Computed values of the band gap and ionisation energy are given for 12 films with (11-20) faces. We used LDA within SIESTA 5.4.2. Before computing these properties, we relaxed each structure with PBEsol.

\begin{tabular}{lrrrr}
\hline
crystal & crystal structure & film & band gap (eV) & ionisation energy (eV) \\
\hline
LiNbO3(11-20) & R3c & 5.1 Å & 3.46 & 6.5 \\
Zn3SeS2(11-20) & R3m & 5.8 Å & 2.84 & 6.1 \\
Mg2TeS(11-20) & P3m1 & 10.7 Å & 2.41 & 5.7 \\
InTlS2(11-20) & P6\_3/mmc & 3.8 Å & 1.89 & 5.9 \\
AlGaSbP(11-20) & P3m1 & 4.1 Å & 1.55 & 5.5 \\
ZnSiN2(11-20) & R-3m & 8.5 Å & 1.54 & 5.5 \\
AlGaHgO4(11-20) & R3m & 7.8 Å & 1.24 & 6.8 \\
GaAlAs2(11-20) & R3m & 8.0 Å & 1.05 & 5.3 \\
AlGaAsN(11-20) & P3m1 & 5.3 Å & 0.84 & 5.1 \\
HfSiC2(11-20) & R3m & 6.6 Å & 0.76 & 3.9 \\
SnPbSeS(11-20) & R3m & 6.3 Å & 0.32 & 4.4 \\
BaSrZnAs2(11-20) & P3m1 & 4.4 Å & 0.26 & 2.7 \\
\hline
\end{tabular}

Among these crystals, the ionisation energy is highest for AlGaHgO4(11-20) (6.8 eV). It is lowest for BaSrZnAs2(11-20) (2.7 eV). We observe a positive trend between the band gap and the ionisation energy. Exceptions may occur. Mg2TeS(11-20) and AlGaHgO4(11-20) run against this trend. Mg2TeS(11-20) has the larger band gap (2.41 eV against 1.24 eV). Yet its ionisation energy is lower (5.7 eV against 6.8 eV). For the 3 crystals that contain arsenic, the ionisation energy averages 4.4 eV. For the others, it averages 5.6 eV.